## Computed volume per atom and net spin moment per atom for crystals that contain chlorine

The volume per atom and net spin moment per atom of the 6 crystals that contain chlorine in the following table are calculated values, obtained with PBE as implemented in VASP. Unlike the other columns, the mean atomic mass is derived from the formula rather than calculated.

```
crystal     structure  volume per atom (Å³)  net moment per atom (μB)  mean atomic mass (u)
Cs4VBiCl12       R-3m                 34.43                       0.0                 67.61
CeClO            Cmme                 19.27                       0.0                 63.86
Cs2IrI3Cl3        R3m                 39.62                       0.1                105.01
NiH4Cl2O2        C2/m                 12.58                       0.2                 18.40
Mn2NCl           P3m1                 13.33                       0.9                 39.83
FeH4Cl2O2        C2/m                 13.11                       0.4                 18.09
```

The volume per atom is largest for Cs2IrI3Cl3, at 39.62 Å³, and smallest for NiH4Cl2O2, at 12.58 Å³. The volume per atom and the mean atomic mass tend to rise together: where the volume per atom is larger, the mean atomic mass is mostly higher too. FeH4Cl2O2 and NiH4Cl2O2 go against this: FeH4Cl2O2 has the larger volume per atom of the two (13.11 Å³ against 12.58 Å³), yet its mean atomic mass is lower (18.09 u against 18.40 u). For the 3 crystals that contain oxygen, the mean volume per atom comes to 14.99 Å³, and for the others to 29.13 Å³.